### Band gap, effective hole mass and elastic constant C12 of crystals of space group P3m1, calculated values

Using the unnamed code with HSE06, the band gap, effective hole mass and elastic constant C12 were calculated for 9 crystals of space group P3m1, and the results are collected below. Mean atomic mass is included as a quantity fixed by the formula, independent of the calculations.

```
crystal,band gap (eV),mean atomic mass (u),hole mass (mₑ),C12 (GPa)
ZrZnN2,3.2,46,0.5,138.79
MgZrN2,3.3,36,0.5,132.96
MgHfN2,3.5,58,0.5,130.53
ZrCdN2,2.4,58,0.5,120.83
AgGaS2,1.8,60,0.5,74.36
Rb2KTaNb2O9,4.0,48,1.6,73.82
AlAgS2,2.8,50,0.7,52.65
GaB2SbAs2,1.0,60,0.2,43.56
Al2GaSbAs2,0.7,66,0.2,38.05
```

Of all entries, the elastic constant C12 is highest for ZrZnN2, at 138.79 GPa, and lowest for Al2GaSbAs2, at 38.05 GPa. Mean atomic mass and elastic constant C12 broadly run against each other in this set, with a higher mean atomic mass usually matched by a lower elastic constant C12. MgHfN2 and Rb2KTaNb2O9 run against this tendency. The mean atomic mass of MgHfN2 is higher (58 u against 48 u), yet its elastic constant C12 is higher (130.53 GPa against 73.82 GPa).